Density of states near the Fermi level and work function of sheets that contain tellurium

The table lists the density of states near the Fermi level and work function of 10 sheets that contain tellurium, calculated with LDA in PySCF. All crystal structures had been relaxed with another method, PBE+D3(BJ), before these runs.

| crystal | form | DOS within 0.2 eV of the Fermi level (states/eV per atom) | work function (eV) |
|---|---|---|---|
| In2Te3 | parallel, Te over a deeper Te | 0.39 | 5.417 |
| ZrTeSe | turned 180°, Se over Te | 0.24 | 5.199 |
| TaVTe4 | single layer | 0.54 | 4.657 |
| MoTeSe | 2 layers | 0.34 | 4.888 |
| MoTe2 | 3 layers | 0.32 | 4.692 |
| WMoTe4 | 3 layers | 0.24 | 4.603 |
| B2TeS2 | parallel, S over S | 0.31 | 3.804 |
| As2TeC2 | single layer | 0.25 | 4.655 |
| HfTe2 | 2 layers | 0.26 | 5.000 |
| ZrTe2 | 2 layers | 0.31 | 5.139 |

The density of states near the Fermi level says little about the work function in this set of crystals.